Crystals of space group R-3m: volume per atom and density

Below you will find 15 crystals of space group R-3m. Their volume per atom and density were computed with r2SCAN in the unnamed code. The mean atomic mass column is not computed by the method. It is fixed by the formula of each crystal.

| crystal | volume per atom (Å³) | mean atomic mass (u) | density (g/cm³) |
|---|---|---|---|
| TiCo | 13.3 | 53 | 6.68 |
| I | 38.7 | 127 | 5.45 |
| Se | 22.3 | 79 | 5.89 |
| Ta2C | 13.9 | 125 | 14.89 |
| Bi2Se3 | 30.2 | 131 | 7.20 |
| TiAl | 16.1 | 37 | 3.87 |
| MgO | 9.3 | 20 | 3.60 |
| K | 80.1 | 39 | 0.81 |
| MgCdSe2 | 21.8 | 74 | 5.61 |
| MnS | 17.3 | 43 | 4.19 |
| Sr2TeSe | 34.2 | 95 | 4.64 |
| CaCdF4 | 13.2 | 38 | 4.78 |
| ScAlN2 | 9.8 | 25 | 4.23 |
| Sb | 31.5 | 122 | 6.41 |
| Sc2C | 17.7 | 34 | 3.18 |

Ta2C comes out on top in density, at 14.89 g/cm³, while K sits at the bottom with 0.81 g/cm³. Crystals with a higher mean atomic mass tend to have a higher density as well, though not in every case. Not every pair follows this. For I the mean atomic mass is 127 u and the density is 5.45 g/cm³. For TiCo they are 53 u and 6.68 g/cm³. So the higher mean atomic mass here comes with the lower density. For I the larger volume per atom decides the comparison. At 38.7 Å³ against 13.3 Å³ for TiCo, it ends up less dense than TiCo despite its heavier atoms. I and Ta2C almost match in mean atomic mass, at 127 u and 125 u, but differ clearly in density, at 5.45 g/cm³ and 14.89 g/cm³.